For 11 crystals that contain tungsten, the minimum direct gaps were calculated in VASP 6.6.1 with HSEsol. The results are tabulated here. Geometries come from an earlier relaxation with PBEsol. The mean atomic mass requires no calculation beyond the formula.

```
crystal   structure  minimum direct gap (eV)  mean atomic mass (u)
WSi2         P6_222                    1.197                  80.0
W2MoSi6        C222                    1.021                  70.2
WMo2Si6        C222                    1.092                  60.5
In6WO12         R-3                    3.616                  56.0
Li2WSnS6         R3                    1.199                  50.9
ScCuW2O8         P2                    1.856                  50.3
AlCuW2O8         P2                    1.598                  48.9
Sr2MgWO6      Fm-3m                    4.184                  47.9
WGe3O8           C2                    2.443                  44.1
Li2TiWO6         R3                    5.003                  34.2
WSi3O8           C2                    2.879                  33.0
```

A higher mean atomic mass mostly goes with a smaller minimum direct gap in this table. In6WO12 runs against this: its mean atomic mass is higher than that of AlCuW2O8 (56.0 u against 48.9 u), yet its minimum direct gap is larger (3.616 eV against 1.598 eV). Averaged over the 7 crystals that contain oxygen, the minimum direct gap is 3.083 eV. Averaged over the others, it is 1.127 eV. Of all entries, Li2TiWO6 shows the largest minimum direct gap (5.003 eV) and W2MoSi6 the smallest minimum direct gap (1.021 eV).

The results do not establish that every crystal can be made. Some of them exist only on paper.